### Computed band gap, effective electron mass and effective hole mass for crystals that contain strontium

The following table contains calculated band gap, effective electron mass and effective hole mass for 7 crystals that contain strontium. The calculations were done with PBEsol in CP2K. Prior to these calculations, the crystal structures were relaxed with r2SCAN. These calculations do not show whether all of these crystals can be made. Some of them exist only on paper.

<table>
<tr><th>crystal</th><th>band gap (eV)</th><th>electron mass (mₑ)</th><th>hole mass (mₑ)</th></tr>
<tr><td>Sr2Ca2As2O (Cmm2)</td><td>1.10</td><td>0.254</td><td>0.3</td></tr>
<tr><td>Sr3Ta2O8 (R-3m)</td><td>3.97</td><td>0.415</td><td>2.1</td></tr>
<tr><td>Sr3HfSnO7 (I4mm)</td><td>2.89</td><td>0.415</td><td>1.3</td></tr>
<tr><td>Sr3ZrHfO7 (I4mm)</td><td>3.23</td><td>0.503</td><td>1.3</td></tr>
<tr><td>BaSrHfTiO6 (Pmmm)</td><td>2.29</td><td>0.607</td><td>1.1</td></tr>
<tr><td>SrHfO3 (I4/mcm)</td><td>4.10</td><td>0.608</td><td>2.1</td></tr>
<tr><td>Sr3Nb2O8 (R-3m)</td><td>4.11</td><td>0.429</td><td>2.1</td></tr>
</table>

There is a general tendency for the band gap to be larger when the effective hole mass is larger. Sr3Nb2O8 has the largest band gap in the table, at 4.11 eV, while the smallest band gap, 1.10 eV, belongs to Sr2Ca2As2O.